### Worked example: minimum optical phonon frequency, density and mean nearest-neighbour distance of crystals that contain gold

This exercise uses 7 crystals that contain gold. Their minimum optical phonon frequency, density and mean nearest-neighbour distance come from calculations with PBEsol in SIESTA 5.4.2. The mean atomic mass does not come from the calculations. It is found from the formula alone.

```
crystal       structure  min. optical phonon at Γ (cm⁻¹)  density (g/cm³)  mean nearest-neighbour distance (Å)  mean atomic mass (u)
Au3Sn2Sb4         P-3m1                             30.6             9.30                                2.926                146.15
AlInAu6          P4/mmm                             48.8            15.75                                2.859                165.45
HfGaAu2         Heusler                             96.0            15.28                                2.830                160.54
HfAlAu     half-Heusler                            164.5            11.11                                2.693                134.15
NaAu              Fd-3m                             85.2             9.36                                2.937                109.98
CdAuSn         P6_3/mmc                             26.7            11.06                                2.888                142.70
In8AuPd            C222                             31.8             8.45                                2.788                122.20
```

Crystals with a higher mean atomic mass mostly have a higher density as well. Au3Sn2Sb4 has a higher mean atomic mass than HfAlAu (146.15 u against 134.15 u). Yet its density is lower: 9.30 g/cm³ against 11.11 g/cm³. Au3Sn2Sb4 has heavier atoms than HfAlAu, yet it is less dense. The reason is the volume per atom, which is 26.08 Å³ for Au3Sn2Sb4 and 20.06 Å³ for HfAlAu. Since density is mean atomic mass divided by this volume, the extra room decides the result. The density ranges from 8.45 g/cm³ for In8AuPd to 15.75 g/cm³ for AlInAu6.